The table lists band gap and mean nearest-neighbour distance for 17 sheets that contain bismuth, calculated with PBEsol in GPAW 26.7.0.

| crystal | band gap (eV) | mean nearest-neighbour distance (Å) |
|---|---|---|
| V3BiP2C6 | 0.15 | 1.901 |
| V3Bi2PC6 | 0.49 | 1.941 |
| VBiC2 | 0.73 | 2.016 |
| BiOF | 3.74 | 2.403 |
| HgBiSe2S | 0.69 | 2.434 |
| Y3BiCl4O4 | 3.67 | 2.481 |
| Fe2BiCl | 0.00 | 2.492 |
| TaBiSe4 | 0.00 | 2.617 |
| Ta2BiSbSe8 | 0.00 | 2.617 |
| Bi3Sb3TeSe3S5 | 0.68 | 2.763 |
| BiSbIBr5 | 2.45 | 2.839 |
| GaGeBiTe4 | 0.00 | 2.868 |
| FeBiSbTe4 | 0.00 | 2.888 |
| Bi2Sb2Te3Se3 | 0.70 | 2.911 |
| Bi4Sb4Te8SeS3 | 0.82 | 2.912 |
| Bi4Sb4Te8Se3S | 0.78 | 2.930 |
| CdSnBi4Te8 | 0.22 | 2.993 |

In this set, the mean nearest-neighbour distance does not follow the band gap in any clear way.